Using Quantum ESPRESSO at the rev-vdW-DF2 level, we computed the mean nearest-neighbour distance and minimum direct gap of 9 crystals of three elements. The table collects these results.

\begin{tabular}{lrrr}
\hline
crystal & structure & mean nearest-neighbour distance (Å) & minimum direct gap (eV) \\
\hline
Pb2SO & P-4m2 & 2.657 & 0.4 \\
AlInAs2 & P-4m2 & 2.521 & 0.6 \\
B2PN & Pmm2 & 1.564 & 1.6 \\
ZrHf4S10 & C2/m & 2.547 & 0.9 \\
SrPbF4 & P4/nmm & 2.340 & 4.2 \\
Ge7SnSe8 & Cm & 2.590 & 0.9 \\
Hf4Se7S & P3m1 & 2.657 & 1.2 \\
Ge2Bi2Te5 & P-3m1 & 3.031 & 0.6 \\
Zr2PtS6 & P-31m & 2.473 & 1.2 \\
\hline
\end{tabular}

The mean nearest-neighbour distance ranges from 1.564 Å for B2PN to 3.031 Å for Ge2Bi2Te5. In most cases, the crystal with the larger minimum direct gap has the smaller mean nearest-neighbour distance. Compare Hf4Se7S with AlInAs2. Although Hf4Se7S has the larger minimum direct gap of the two (1.2 eV against 0.6 eV), its mean nearest-neighbour distance of 2.657 Å is larger than the 2.521 Å of AlInAs2.